Crystals of three elements: band gaps

Calculations with TASK in VASP 6.6.1 gave the band gaps listed here for 14 crystals of three elements. Geometries were taken from a prior relaxation with r2SCAN. Unlike the other columns, the mean atomic mass follows directly from each formula.

\begin{tabular}{lrrr}
\hline
crystal & structure & mean atomic mass (u) & band gap (eV) \\
\hline
PbSeS & P4/nbm & 106.08 & 0.58 \\
Ga2InAs3 & Imm2 & 79.84 & 1.04 \\
CuSbS2 & Pnma & 62.36 & 1.29 \\
CoSiGe & P4/nmm & 53.22 & 0.00 \\
Ta3VB4 & Cm & 79.63 & 0.00 \\
Al4AsP3 & R3m & 34.47 & 2.23 \\
In2Se2S & Imm2 & 83.93 & 1.98 \\
MgWN2 & P6\_3/mmc & 59.04 & 1.26 \\
HfInN2 & P4/nmm & 80.33 & 0.00 \\
Cu2SnTe3 & Imm2 & 104.77 & 0.00 \\
ScRuGe & P-62m & 72.89 & 0.00 \\
In6AsN5 & P31m & 69.49 & 0.34 \\
AlFeCo2 & Heusler & 50.17 & 0.00 \\
BaSrSn & half-Heusler & 114.55 & 1.03 \\
\hline
\end{tabular}

Here the mean atomic mass shows no consistent relation to the band gap. Averaged over the 3 crystals that contain sulfur, the band gap is 1.28 eV. For the rest it is 0.54 eV. The band gap hardly differs between Ga2InAs3 (1.04 eV) and BaSrSn (1.03 eV), while the mean atomic mass does: 79.84 u against 114.55 u.